**The density of states near the Fermi level and work function of films that contain silver**

We calculate the density of states near the Fermi level and work function of 8 films that contain silver with r2SCAN+D3(BJ) in VASP, and the following table reports the results. Before these calculations, we relax the crystal structures with PBEsol.

```
crystal	crystal structure	film	DOS within 0.2 eV of the Fermi level (states/eV per atom)	work function (eV)
GdAg(110)	CsCl type	7.7 Å	1.1	3.32
Mg2Ag(001)	I4/mmm	10.1 Å	0.3	3.42
MgAgSn(001)	–	10 Å, Sn at the surface	0.3	3.85
MgAlAg(001)	–	10 Å, Al at the surface	0.3	3.93
MgAg2(001)	–	10 Å, Ag at the surface	0.3	4.18
Ag2F(10-10)	CdI2 type	12.7 Å	0.1	5.07
AgO(101)	P4_2/mmc	11.1 Å	0.5	5.53
Ag3O4(010)	P2_1/c	13.8 Å	0.5	6.22
```

- Among these crystals, Ag3O4(010) has the largest work function, 6.22 eV, and GdAg(110) the smallest, 3.32 eV.
- We find no clear connection between the density of states near the Fermi level and the work function of these crystals.
- Averaged over the 4 crystals that contain magnesium, the work function is 3.84 eV. For the rest of the table it is 5.04 eV.